### Mean nearest-neighbour distance, density and maximum zone-centre phonon frequency without LO shift in crystals of two elements

The following table gives mean nearest-neighbour distance, density and maximum zone-centre phonon frequency without LO shift for 11 crystals of two elements. Each value is a calculated one. The method is optB88-vdW, and the program is SIESTA.

```
crystal	mean nearest-neighbour distance (Å)	density (g/cm³)	max. phonon at Γ, no LO shift (cm⁻¹)
Na2Te (antifluorite)	3.15	2.98	173
Na3As (Fm-3m)	3.08	2.65	182
MnAu2 (I4/mmm)	2.77	14.61	184
GaCo (CsCl type)	2.50	8.84	194
HgS (wurtzite)	2.60	7.15	288
Al3Rh (Cu3Au type)	2.76	5.15	351
Si3Ge (P2_1/m)	2.40	3.01	488
BAs (zinc blende)	2.11	4.95	682
BN (wurtzite)	1.57	3.41	1122
BN (P-6m2)	1.46	2.34	1375
BaC2 (C2/m)	1.85	3.84	1819
```

The lowest maximum zone-centre phonon frequency without LO shift belongs to Na2Te (173 cm⁻¹). The highest belongs to BaC2 (1819 cm⁻¹). The mean nearest-neighbour distance tends to fall as the maximum zone-centre phonon frequency without LO shift rises. When the maximum zone-centre phonon frequency without LO shift is higher, the mean nearest-neighbour distance is mostly smaller. Al3Rh and GaCo break the pattern. The maximum zone-centre phonon frequency without LO shift is 351 cm⁻¹ for Al3Rh and 194 cm⁻¹ for GaCo. The mean nearest-neighbour distance is 2.76 Å for Al3Rh and 2.50 Å for GaCo, so that of Al3Rh is larger. The mean maximum zone-centre phonon frequency without LO shift is 1060 cm⁻¹ for the 3 crystals that contain boron. It is 460 cm⁻¹ for the remaining ones.